Table of density and mean nearest-neighbour distance for a set of crystals of space group Pmm2

For 9 crystals of space group Pmm2, the density and mean nearest-neighbour distance have been calculated with MACE-MPA-0, using MACE. The results are collected in the table below. It should be stated that the mean atomic mass follows from the formula alone and is not a calculated quantity.

| crystal | mean atomic mass (u) | density (g/cm³) | mean nearest-neighbour distance (Å) |
|---|---|---|---|
| CdHgPCl | 95 | 5.356 | 2.534 |
| Li2TaNbO6 | 38 | 4.902 | 1.945 |
| Rh5Re3 | 134 | 15.563 | 2.683 |
| TaNbMo2P4 | 74 | 8.294 | 2.457 |
| Ba3MgSn4O12 | 55 | 6.361 | 2.164 |
| Ba2LaTlCu2O7 | 66 | 7.092 | 2.197 |
| KLaTi2O6 | 37 | 4.998 | 2.077 |
| TaNbO5 | 51 | 5.815 | 1.901 |
| HfWO5 | 63 | 7.136 | 1.915 |

The largest mean nearest-neighbour distance in the table belongs to Rh5Re3 (2.683 Å), the smallest to TaNbO5 (1.901 Å). A larger mean nearest-neighbour distance is, for the most part, accompanied by a higher mean atomic mass. The comparison of KLaTi2O6 with TaNbO5 runs against this tendency. Although the mean nearest-neighbour distance of KLaTi2O6 is larger, at 2.077 Å compared with 1.901 Å, its mean atomic mass of 37 u is lower than the 51 u of TaNbO5.